### Calculated surface energy and mean nearest-neighbour distance for films that contain zinc

Each of the 17 films that contain zinc in the table was calculated with PET-OMat-S+D3(BJ) in UPET, and the table gives the resulting surface energy and mean nearest-neighbour distance.

```
crystal             crystal structure    film  surface energy (J/m²)  mean nearest-neighbour distance (Å)
ZnGeN2(11-20)                     R3m   4.8 Å                   1.63                               1.8368
ZnSb(010)                        Pbca  11.5 Å                   0.60                               2.6159
ZnHg4Te5(100)                    Imm2   6.7 Å                   0.31                               2.7370
ZnCdTe2(11-20)                   P3m1  11.3 Å                   0.33                               2.6873
ZnS(110)                  zinc blende  13.3 Å                   0.69                               2.3005
Mg2Zn4Te3S3(010)                   Cm   6.2 Å                   0.38                               2.3868
ZnCd2Hg3Te3S3(010)                 Cm  19.5 Å                   0.32                               2.5286
Zn3Cd2SeS4(11-20)                 R3m   8.0 Å                   0.52                               2.3657
Zn2SO(010)                         Cm  10.4 Å                   0.72                               2.0364
ZnO(10-10)                   wurtzite   8.4 Å                   1.16                               1.9203
Zn4CdSe5(100)                   I-4m2   6.1 Å                   0.55                               2.4458
Zn2CdSeS2(11-20)                 P3m1   3.9 Å                   0.42                               2.3294
Zn3CdS4(11-20)                   P3m1   5.9 Å                   0.61                               2.3151
HgZnTe2(11-20)                    R3m   4.4 Å                   0.29                               2.6443
ZnHg2TeS2(100)                   Imm2   4.3 Å                   0.31                               2.4065
MgZn2S3(11-20)                    R3m   3.8 Å                   0.58                               2.2839
ZnCd2S3(100)                       C2  18.0 Å                   0.59                               2.3878
```

On the whole, surface energy and mean nearest-neighbour distance move in opposite directions here: where the surface energy is higher, the mean nearest-neighbour distance is mostly smaller. The tendency does not hold for ZnSb(010) and Mg2Zn4Te3S3(010). Although the surface energy of ZnSb(010) is higher (0.60 J/m² compared with 0.38 J/m²), its mean nearest-neighbour distance of 2.6159 Å is larger than the 2.3868 Å of Mg2Zn4Te3S3(010). Separating the table into crystals that contain tellurium and those that do not gives mean surface energies of 0.32 J/m² for the 6 in the first group and 0.73 J/m² for the rest. In surface energy, the table spans from HgZnTe2(11-20), at 0.29 J/m², up to ZnGeN2(11-20), at 1.63 J/m².